# Computed density and band gap for crystals that contain barium

Using PBEsol in Quantum ESPRESSO 7.5, we computed the density and band gap of 7 crystals that contain barium. The table summarizes what came out.

| crystal | structure | density (g/cm³) | band gap (eV) |
|---|---|---|---|
| Ba2Si | antifluorite | 4.19 | 0.00 |
| Ba2CoWO6 | Fm-3m | 7.86 | 0.00 |
| BaAl2Si2 | I4/mmm | 3.85 | 0.00 |
| BaCu2S2 | I4/mmm | 5.97 | 0.34 |
| Ba2NbGaO6 | P4/mmm | 6.76 | 0.59 |
| BaS2 | I4/mmm | 4.05 | 1.14 |
| Ba2SO | P4/mmm | 4.93 | 1.53 |

For the 3 crystals that contain sulfur, the mean band gap comes to 1.00 eV. For all others it comes to 0.15 eV. Knowing the density of a crystal in this set does not tell you much about its band gap.